### Results for films that contain rubidium: ionisation energy, band gap and electron affinity

The table below lists the ionisation energy, band gap and electron affinity of 20 films that contain rubidium, calculated with PBE in VASP.

```
crystal              crystal structure                     film  ionisation energy (eV)  band gap (eV)  electron affinity (eV)
RbAsF6(11-20)                      R-3                    3.9 Å                   9.160           5.35                    3.81
RbTlSnF6(11-20)                   P3m1                   12.4 Å                   7.824           4.85                    2.97
Rb2SnF6(10-10)                   P-3m1                   21.4 Å                   7.420           5.11                    2.31
RbAuBr3(010)                      C2/m                   14.9 Å                   6.389           0.94                    5.45
Rb3B3H8F4(001)                       –   10 Å, F at the surface                   6.350           5.29                    1.06
Rb2TeCl6(111)                    Fm-3m                    6.1 Å                   6.211           2.77                    3.44
RbKCl2(110)                     P4/mmm                   16.4 Å                   6.056           4.76                    1.30
RbNaICl(110)                      P4mm                    6.5 Å                   5.913           4.05                    1.86
RbKIBr(110)                     P4/mmm                   10.6 Å                   5.737           4.00                    1.74
Rb2BrCl(110)                    P4/mmm                   14.5 Å                   5.369           3.87                    1.50
CsRbICl(11-20)                     R3m                    5.1 Å                   5.319           3.75                    1.57
RbLuSO(11-20)                      R3m                    3.7 Å                   4.842           2.84                    2.00
RbMnBr3(10-10)                P6_3/mmc                    6.6 Å                   4.742           1.32                    3.42
Cs3RbAg2Au6Se6(010)                  –  11 Å, Ag at the surface                   4.574           1.03                    3.55
Rb2KScH6(110)                    Fm-3m                    6.5 Å                   4.411           3.01                    1.40
RbBiO2(001)                       C2/c                    5.0 Å                   4.383           2.38                    2.00
CsRbAu2Se2(010)                   Amm2                   10.8 Å                   4.033           1.53                    2.50
CsRbH2(11-20)                     R-3m                    8.8 Å                   3.075           2.15                    0.92
Rb2SnO2(100)                P2_12_12_1                   11.8 Å                   2.976           1.94                    1.04
Rb4AuIrC4(11-20)                 P-3m1                    8.3 Å                   2.153           0.19                    1.96
```

The ionisation energy ranges from 2.153 eV for Rb4AuIrC4(11-20) to 9.160 eV for RbAsF6(11-20). In general, the ionisation energy is higher where the band gap is larger, with some exceptions. The tendency does not hold for Rb2KScH6(110) and RbAuBr3(010): with 3.01 eV the band gap of Rb2KScH6(110) is larger than the 0.94 eV of RbAuBr3(010), while the ionisation energy of Rb2KScH6(110), 4.411 eV, is lower than that of RbAuBr3(010), 6.389 eV. Averaged over the 4 crystals that contain fluorine, the ionisation energy is 7.688 eV. For the others, the average is 4.761 eV.